## Crystals that contain tellurium compared by maximum zone-centre phonon frequency without LO shift, Young's modulus and electronic permittivity

Values: maximum zone-centre phonon frequency without LO shift, Young's modulus and electronic permittivity of 8 crystals that contain tellurium, obtained from PBE calculations run in the unnamed plane-wave code.

| crystal | structure | max. phonon at Γ, no LO shift (cm⁻¹) | Young's modulus (GPa) | electronic relative permittivity |
|---|---|---|---|---|
| MgBe3Te2S2 | R3m | 578.0 | 85.31 | 6.009 |
| Be3CdTe2S2 | R3m | 584.7 | 81.44 | 6.665 |
| Mg3TeS2 | P3m1 | 362.3 | 44.28 | 4.691 |
| BaTe | rock salt | 88.3 | 41.59 | 5.901 |
| MgTe | wurtzite | 253.9 | 32.36 | 5.496 |
| Li2CdSiTe4 | I-4 | 340.6 | 28.73 | 6.802 |
| In2Te5 | I4/m | 179.7 | 24.49 | 12.959 |
| BaZrAg2Te4 | Cmm2 | 232.3 | 22.61 | 7.641 |

The maximum zone-centre phonon frequency without LO shift ranges from 88.3 cm⁻¹ for BaTe to 584.7 cm⁻¹ for Be3CdTe2S2. The maximum zone-centre phonon frequency without LO shift mostly rises with the Young's modulus: a higher Young's modulus tends to come with a higher maximum zone-centre phonon frequency without LO shift. Compare BaTe and Li2CdSiTe4: the Young's modulus is 41.59 GPa against 28.73 GPa, so higher for BaTe, but the maximum zone-centre phonon frequency without LO shift of BaTe, 88.3 cm⁻¹, is lower than the 340.6 cm⁻¹ of Li2CdSiTe4.